Comparing density, lattice parameter c, lattice parameter b and volume per atom across crystals of space group Pbam that contain oxygen

The table lists the density, lattice parameter c, lattice parameter b and volume per atom of 10 crystals of space group Pbam that contain oxygen. All values were calculated with PET-OMat-S in UPET.

| crystal | density (g/cm³) | c (Å) | b (Å) | volume per atom (Å³) |
|---|---|---|---|---|
| KCO2 | 2.291 | 3.502 | 11.0834 | 15.1 |
| V2O5 | 2.869 | 3.326 | 11.8002 | 15.0 |
| Nb2O5 | 3.424 | 3.632 | 12.1671 | 18.4 |
| Ca2Cr2O5 | 3.975 | 3.955 | 10.3398 | 12.3 |
| Ca2SnO4 | 4.625 | 3.308 | 9.8351 | 13.5 |
| Mg2SnO4 | 4.756 | 3.110 | 9.9531 | 11.5 |
| Ta2O5 | 5.779 | 3.642 | 11.9703 | 18.1 |
| Sr2PbO4 | 6.525 | 3.558 | 10.2540 | 16.2 |
| Cd2SnO4 | 7.261 | 3.250 | 10.1321 | 13.3 |
| Pb3O4 | 9.140 | 3.501 | 10.1356 | 17.8 |

Crystals with a larger volume per atom mostly have a larger lattice parameter b as well. This is a trend, not a strict rule. Pb3O4 and V2O5 go against this trend. The volume per atom of Pb3O4 is larger (17.8 Å³ against 15.0 Å³). But its lattice parameter b is smaller (10.1356 Å against 11.8002 Å).